For 14 point defects in crystals that contain lanthanum, the table shows the density of states near the Fermi level and defect formation energy. These were obtained from PBEsol calculations in VASP 6.6.1.

```
crystal	crystal structure	defect	DOS within 0.4 eV of the Fermi level (states/eV per atom)	defect formation energy (eV)
Ba2LaTaCu2O8	P4/mmm	O vacancy (next to 2 Ta), cell of 27 atoms	0.15	5.1
La2BiO2	I4/mmm	La vacancy, cell of 24 atoms	0.28	7.1
LaH2	fluorite	La vacancy, cell of 47 atoms	0.29	1.7
LaBi	rock salt	La vacancy, cell of 31 atoms	0.38	2.8
LaPt2Si2	I4/mmm	C interstitial, cell of 26 atoms	0.41	0.6
LaTlHg2	Heusler	Tl-on-La antisite, cell of 32 atoms	0.43	1.8
La2Al2GaAs	Imm2	La-on-Ga antisite, cell of 30 atoms	0.44	3.3
La4Cu3Bi8	P-4m2	Cu vacancy (site 1 of 3), cell of 29 atoms	0.45	0.0
LaSn3	Cu3Au type	Sn interstitial, cell of 33 atoms	0.54	1.7
LaRu2Si2	I4/mmm	Si-on-Ru antisite, cell of 25 atoms	0.56	1.7
LaCu5	P6/mmm	Cu vacancy (6-fold site), cell of 35 atoms	0.62	0.8
NaLaNi4Si2	P-6m2	Na interstitial, cell of 33 atoms	0.63	0.2
La3InC	Pm-3m	C vacancy, cell of 39 atoms	0.78	0.0
La5Sb3	P6_3/mcm	La interstitial, cell of 33 atoms	1.00	1.1
```

The defect formation energy and the density of states near the Fermi level tend to move in opposite directions. Where the defect formation energy is higher, the density of states near the Fermi level is mostly lower. Compare the La interstitial in La5Sb3 with the Cu vacancy in La4Cu3Bi8. The defect formation energy is higher for the La interstitial in La5Sb3 (1.1 eV) than for the Cu vacancy in La4Cu3Bi8 (0.0 eV). Still, the density of states near the Fermi level of the La interstitial in La5Sb3 is higher, at 1.00 states/eV per atom against 0.45 states/eV per atom. Likewise, the La-on-Ga antisite in La2Al2GaAs has a higher defect formation energy than the La vacancy in LaH2 (3.3 eV and 1.7 eV). Its density of states near the Fermi level does not follow. It is higher, with 0.44 states/eV per atom for the La-on-Ga antisite in La2Al2GaAs and 0.29 states/eV per atom for the La vacancy in LaH2. The density of states near the Fermi level is highest for the La interstitial in La5Sb3, with 1.00 states/eV per atom. It is lowest for the O vacancy in Ba2LaTaCu2O8, with 0.15 states/eV per atom.